**Notes on crystals of three elements: formation energy and density of states at the Fermi level**

Below you find the formation energy and density of states at the Fermi level for 10 crystals of three elements. The numbers are calculated values. We used PBE+D3(BJ) in GPAW 26.7.0.

\begin{tabular}{lrrr}
\hline
crystal & structure & formation energy (eV/atom) & DOS at the Fermi level (states/eV per atom) \\
\hline
TaPtS4 & P2/m & -0.6774 & 0.65 \\
NbTeSe & R3m & -0.6452 & 0.92 \\
NbFeSe4 & Cm & -0.5776 & 0.32 \\
Ni2CuI6 & C2/m & -0.3957 & 0.73 \\
PtTeSe & P3m1 & -0.3828 & 0.36 \\
Ga2Te2S & R3m & -0.3063 & 0.38 \\
PdPbBi & I4mm & -0.2173 & 0.41 \\
SnTeS & R3m & -0.1090 & 0.63 \\
GePbAs2 & R3m & 0.1570 & 0.16 \\
WAsI & P-6m2 & 0.3193 & 0.82 \\
\hline
\end{tabular}

Sort the crystals by the density of states at the Fermi level, and the formation energy shows no clear pattern.